For 11 crystals of space group I4/mmm, the table gives the band gaps as calculated with G0W0@PBEsol in VASP. All crystal structures were relaxed beforehand with PBEsol. The column of mean atomic mass comes from the formula, not from the calculations.

| crystal | mean atomic mass (u) | band gap (eV) |
|---|---|---|
| Ca2ZnAs2 | 59 | 0.825 |
| Zr2HfO6 | 51 | 5.002 |
| K2MgH4 | 15 | 5.690 |
| HfSn2O6 | 57 | 1.748 |
| Sr2TiO4 | 41 | 3.966 |
| Al2Os | 81 | 0.929 |
| Ca2ZnN2 | 35 | 1.589 |
| Li2CN2 | 11 | 5.936 |
| Ba2ZrO4 | 61 | 4.770 |
| Mg2ZnO3 | 27 | 4.378 |
| SrCa2F6 | 31 | 10.376 |

Of all entries, SrCa2F6 has the largest band gap and Ca2ZnAs2 the smallest band gap, with 10.376 eV and 0.825 eV. As a tendency, a lower mean atomic mass is found together with a larger band gap. Against this tendency, Ba2ZrO4 has a larger band gap than Ca2ZnN2 (4.770 eV and 1.589 eV) and still a higher mean atomic mass (61 u and 35 u). Zr2HfO6 is a further exception: its band gap is larger than that of Mg2ZnO3 (5.002 eV vs. 4.378 eV), yet its mean atomic mass is higher than that of Mg2ZnO3 (51 u vs. 27 u). The mean band gap is 2.264 eV for the 3 crystals that contain zinc and 4.802 eV for the others.